Results for single layers: mean nearest-neighbour distance, band gap and ionisation energy

Below are the mean nearest-neighbour distance, band gap and ionisation energy of 15 single layers. All values were calculated with HSE06+D3 using VASP 6.6.1.

| crystal | mean nearest-neighbour distance (Å) | band gap (eV) | ionisation energy (eV) |
|---|---|---|---|
| CaCl2O4 | 1.6815 | 4.90 | 5.76 |
| InBr3 | 2.6910 | 4.24 | 8.15 |
| HfW2O8 | 1.7885 | 5.38 | 10.16 |
| ZrSn3Se8 | 2.6882 | 0.79 | 6.44 |
| Ga2SnI6 | 2.6359 | 3.08 | 6.47 |
| Sb2Te2Se | 2.9026 | 1.02 | 5.33 |
| MgPSe3 | 2.2957 | 3.09 | 6.58 |
| WMoS4 | 2.3866 | 2.32 | 6.22 |
| Al2Si4O11 | 1.6265 | 6.29 | 8.14 |
| FeSn2C6N6 | 1.3433 | 5.13 | 6.46 |
| SbS2 | 2.2803 | 2.14 | 5.23 |
| Bi2Te3 | 3.0822 | 1.32 | 5.67 |
| Mg2Al2Se5 | 2.4516 | 2.33 | 5.44 |
| V2Pd3S8 | 2.1587 | 2.78 | 7.57 |
| ZrHf4S10 | 2.5362 | 2.05 | 7.01 |

As a rule, a larger mean nearest-neighbour distance goes with a smaller band gap in this table, though not in every case. Not every pair follows this. For InBr3, the mean nearest-neighbour distance is larger than for SbS2 (2.6910 Å against 2.2803 Å), but the band gap is larger (4.24 eV against 2.14 eV). Ga2SnI6 and WMoS4 also run against the trend. With 2.6359 Å against 2.3866 Å, Ga2SnI6 has the larger mean nearest-neighbour distance, but its band gap of 3.08 eV is larger than the 2.32 eV found for WMoS4. Mean nearest-neighbour distance ranges from 1.3433 Å for FeSn2C6N6 to 3.0822 Å for Bi2Te3.